The values in the table are computed ones: the maximum shift of a host atom and defect formation energy of 12 oxygen vacancies, from PET-OMat-S runs in UPET.

```
crystal  crystal structure                                                                             defect  max. shift of a host atom (Å)  defect formation energy (eV)
Ta2O5                 Cmmm                                          O vacancy (site 2 of 3), cell of 27 atoms                           0.14                         1.904
La2O3                P-3m1  O vacancy (6-fold site), −1% biaxial strain in the (0001) plane, cell of 29 atoms                           0.07                         0.521
ZnO              rock salt                                                        O vacancy, cell of 31 atoms                           0.06                         1.446
TiO2                  Pnnm               O vacancy, +1.5% biaxial strain in the (100) plane, cell of 47 atoms                           0.34                        −0.696
Ga2O3                 C2/m                                          O vacancy (site 2 of 3), cell of 29 atoms                           0.40                         1.501
Al2O3                 R-3c                                                        O vacancy, cell of 39 atoms                           0.11                         1.783
MgO               P6_3/mmc                                                        O vacancy, cell of 31 atoms                           0.04                         1.217
NaO                  P-62m                                          O vacancy (site 1 of 2), cell of 35 atoms                           0.21                        −1.001
RuO2              P4_2/mnm                                                        O vacancy, cell of 23 atoms                           0.08                         2.009
GeO2              I4_1/amd                                                        O vacancy, cell of 29 atoms                           0.23                         1.824
SiO2                P6_322                                          O vacancy (site 1 of 2), cell of 35 atoms                           0.62                         0.860
IrO2              P4_2/mnm                                                        O vacancy, cell of 23 atoms                           0.21                         2.240
```

We looked for a trend between the defect formation energy and the maximum shift of a host atom here and found none worth stating. Sorted from the largest maximum shift of a host atom to the smallest maximum shift of a host atom, the list starts with the O vacancy in SiO2 at 0.62 Å and ends with the O vacancy in MgO at 0.04 Å. These are neutral defects. Their energies are taken relative to the pure elements, with which atoms are exchanged.